### Computed mean nearest-neighbour distance and formation energy for crystals of four elements

The table lists the mean nearest-neighbour distance and formation energy of 7 crystals of four elements, calculated with HSE06 in the unnamed plane-wave code.

| crystal | structure | mean nearest-neighbour distance (Å) | formation energy (eV/atom) |
|---|---|---|---|
| WMoSi2C4 | P3m1 | 1.9128 | 0.225 |
| Sc2Al2InN5 | C2/m | 2.0920 | −1.193 |
| CdAg2SiS4 | I-42m | 2.2985 | −0.569 |
| BaSrNi2S6 | P-6m2 | 2.4589 | −0.978 |
| Al5In3Sb4As4 | Cm | 2.5496 | −0.187 |
| ZrTiSi2Ge2 | F222 | 2.6308 | −0.496 |
| LaZnAuSb2 | P3m1 | 2.7936 | −0.712 |

Comparing formation energy with mean nearest-neighbour distance across the table reveals no clear trend. Among the crystals listed, WMoSi2C4 has the highest formation energy (0.225 eV/atom) and Sc2Al2InN5 the lowest (−1.193 eV/atom).